Computed minimum direct gap, ionisation energy and electron affinity for films with (11-20) faces

The table below holds the minimum direct gap, ionisation energy and electron affinity of 10 films with (11-20) faces, obtained from PBE calculations performed in SIESTA. Before the calculations, each crystal structure was relaxed with PBEsol.

| crystal | crystal structure | film | minimum direct gap (eV) | ionisation energy (eV) | electron affinity (eV) |
|---|---|---|---|---|---|
| AlH3(11-20) | R-3c | 4.4 Å | 3.2 | 6.34 | 3.3 |
| NaNbO3(11-20) | R3c | 8.2 Å | 2.8 | 6.54 | 3.8 |
| LaAlH6(11-20) | R-3m | 16.1 Å | 2.7 | 5.25 | 3.1 |
| SiGe2Sn(11-20) | R3m | 4.1 Å, H-capped | 2.1 | 4.88 | 2.9 |
| Al3In2As5(11-20) | R3m | 4.1 Å | 2.0 | 5.29 | 3.4 |
| Ge(11-20) | R-3 | 7.4 Å, H-capped | 1.3 | 4.55 | 3.4 |
| InAuSe2(11-20) | R3m | 8.6 Å | 1.2 | 5.29 | 4.2 |
| Cd4As2S(11-20) | P3m1 | 8.9 Å | 1.0 | 5.06 | 4.1 |
| GaInN2(11-20) | R3m | 10.1 Å | 0.8 | 5.16 | 4.4 |
| K4ZnP2(11-20) | R-3m | 13.9 Å | 0.6 | 2.15 | 1.6 |

With 3.2 eV, AlH3(11-20) shows the largest minimum direct gap. K4ZnP2(11-20) shows the smallest, with 0.6 eV. In most cases, the ionisation energy is higher where the minimum direct gap is larger. The trend does not hold for SiGe2Sn(11-20) and InAuSe2(11-20). Although the minimum direct gap of SiGe2Sn(11-20) is larger (2.1 eV versus 1.2 eV), its ionisation energy, 4.88 eV, is lower than that of InAuSe2(11-20), 5.29 eV.